### Change in volume per atom and distance to the site's neighbours of point defects in crystals that contain sulfur

The values in this table are calculated change in volume per atom and distance to the site's neighbours for 15 point defects in crystals that contain sulfur, obtained with PET-OMat-S as implemented in UPET 0.3.1.

```
crystal     crystal structure                                          defect  change in volume (%)  mean distance to neighbours (Å)
ZnS               zinc blende                                          25% Co                -2.576                             2.29
CuInS2                  I-42d                      Zn-doped, cell of 32 atoms                -1.673                             2.38
CdZnS2                   P3m1                                          25% Au                -1.626                             2.47
TaAgS3                   Cmcm                                         16.7% P                -0.291                             2.50
SnPb4S5                I4/mmm                                          25% Bi                -0.233                             2.95
Cd3SeS2                  P3m1                                          25% As                -0.117                             2.68
Co3Sn2S2                 R-3m                      Sb-doped, cell of 28 atoms                -0.021                             2.73
MgZn3S4                  Pmm2  6.25% P, +3% biaxial strain in the (001) plane                 0.478                             2.38
Mg2SeS                  P-4m2                      Br-doped, cell of 32 atoms                 0.594                             2.76
In2S3                    R-3c                      Se-doped, cell of 40 atoms                 0.678                             2.74
Ti3NiCu2S8               R-3m                      Pd-doped, cell of 28 atoms                 0.713                             2.35
TiS                   WC type                      Hf-doped, cell of 36 atoms                 0.913                             2.53
Li2NbAgS4               P-42m                                        12.5% Br                 1.044                             2.82
Cr2CuS4                spinel                      Li-doped, cell of 28 atoms                 1.220                             2.33
CuAgS                    Pnma                      Cd-doped, cell of 24 atoms                 3.807                             2.58
```

At 2.95 Å, the distance to the site's neighbours of SnPb4S5 with 25% Bi is the largest in the table. The smallest is that of ZnS with 25% Co, at 2.29 Å. Sorting the crystals by change in volume per atom reveals no clear pattern in the distance to the site's neighbours.